Computed minimum optical phonon frequency and mean nearest-neighbour distance of crystals of space group C2

9 crystals of space group C2, each with its minimum optical phonon frequency and mean nearest-neighbour distance. The numbers come from my PET-OMAD-S calculations in UPET 0.3.1.

| crystal | min. optical phonon at Γ (cm⁻¹) | mean nearest-neighbour distance (Å) |
|---|---|---|
| MgHgSnSe2S2 | 41.2 | 2.4785 |
| CdHgSnSe2S2 | 40.7 | 2.4920 |
| Ta2Nb2AsP3 | 105.2 | 2.5202 |
| In2Cu2Se3S | 55.9 | 2.3719 |
| Ta2Nb2Bi3As | 41.1 | 2.7203 |
| V2CuBiO7 | 40.6 | 1.7813 |
| ZrSi5Ge6 | 25.4 | 2.4181 |
| V2AgBiO7 | 56.3 | 1.8073 |
| Li2In2Te3S | 48.5 | 2.5536 |

The minimum optical phonon frequency and the mean nearest-neighbour distance show no clear connection here. The minimum optical phonon frequency hardly differs between Ta2Nb2Bi3As (41.1 cm⁻¹) and V2CuBiO7 (40.6 cm⁻¹). The mean nearest-neighbour distance does: 2.7203 Å against 1.7813 Å. The mean nearest-neighbour distance ranges from 1.7813 Å for V2CuBiO7 to 2.7203 Å for Ta2Nb2Bi3As.